# Table of Poisson's ratio, Young's modulus and longitudinal speed of sound for crystals that contain nitrogen

The table lists the Poisson's ratio, Young's modulus and longitudinal speed of sound of 10 crystals that contain nitrogen, calculated with PET-OMat-S in UPET.

| crystal | Poisson's ratio | Young's modulus (GPa) | longitudinal speed of sound (km/s) |
|---|---|---|---|
| Sc6InN7 (R-3m) | 0.22 | 320.53 | 8.67 |
| Ti5CN4 (C2/m) | 0.24 | 419.32 | 9.69 |
| ScAlIn2N4 (Fmmm) | 0.25 | 267.58 | 7.06 |
| ZrNb2MoN4 (Cm) | 0.26 | 393.55 | 7.80 |
| Zr4Hf3N7 (C2/m) | 0.27 | 334.61 | 6.49 |
| HfNbCrN3 (P3m1) | 0.29 | 283.92 | 6.25 |
| ZrHfNbN3 (P-3m1) | 0.29 | 316.38 | 6.60 |
| GaInSbN (R3m) | 0.34 | 56.70 | 3.85 |
| Mo3N2 (R3m) | 0.39 | 187.85 | 6.45 |
| CrFeN2 (P-4m2) | 0.40 | 123.66 | 6.73 |

Of the crystals in the table, Ti5CN4 has the highest Young's modulus (419.32 GPa) and GaInSbN has the lowest Young's modulus (56.70 GPa). On the whole, the Young's modulus and the Poisson's ratio move in opposite directions: where the Young's modulus is higher, the Poisson's ratio is mostly lower. Not every pair follows the tendency. ZrNb2MoN4 has the higher Young's modulus (393.55 GPa, compared with 320.53 GPa for Sc6InN7), yet its Poisson's ratio is higher (0.26, compared with 0.22). Averaged over the 3 crystals that contain zirconium, the Young's modulus comes to 348.18 GPa, compared with 237.08 GPa for the rest.